Defect formation energy and maximum shift of a host atom in a set of carbon vacancies in crystals that contain carbon

This brief collects calculated values of defect formation energy and maximum shift of a host atom for 14 carbon vacancies in crystals that contain carbon. All calculations were done with PET-OMat-S in UPET 0.3.1.

```
crystal     crystal structure                                                               defect  defect formation energy (eV)  max. shift of a host atom (Å)
ZrTa3C4                 Pm-3m                           C vacancy (next to 6 Ta), cell of 31 atoms                          0.37                            0.1
TiTaC2                 P4/mmm                  C vacancy (next to 2 Ta and 4 Ti), cell of 31 atoms                          0.55                            0.1
Nb2C                CdI2 type  C vacancy, −1% biaxial strain in the (0001) plane, cell of 26 atoms                          0.88                            0.0
C                     diamond                                          C vacancy, cell of 31 atoms                          5.34                            0.1
Si4SnC5                   R3m                            C vacancy (site 4 of 5), cell of 39 atoms                          2.72                            0.1
Si6GeC5                    R3                            C vacancy (site 3 of 3), cell of 23 atoms                          2.93                            0.2
Si3Ge3C2                 P3m1                  C vacancy (next to 3 Ge and 1 Si), cell of 31 atoms                          0.16                            0.7
YbC6                 P6_3/mmc                                          C vacancy, cell of 55 atoms                          1.33                            1.1
Si4Ge3C                    Pm                            C vacancy (site 1 of 2), cell of 31 atoms                          0.23                            1.8
TaSiC2                   P3m1                            C vacancy (site 6 of 6), cell of 35 atoms                          1.00                            0.5
GeC                  wurtzite                                          C vacancy, cell of 47 atoms                          2.74                            0.1
HfC                    I4/mmm   C vacancy, +1% biaxial strain in the (001) plane, cell of 31 atoms                         −0.76                            0.1
SiSnC2                   P3m1                            C vacancy (site 1 of 6), cell of 35 atoms                          2.46                            0.2
Si5Ge2SnC4               P3m1                            C vacancy (site 3 of 4), cell of 35 atoms                          2.44                            1.1
```

Among these crystals, the C vacancy in C has the highest defect formation energy (5.34 eV) and the C vacancy in HfC the lowest (−0.76 eV). Across these entries, the maximum shift of a host atom and the defect formation energy vary without an evident pattern between them. Each defect is neutral, and its energy is computed for atoms exchanged with the pure elements.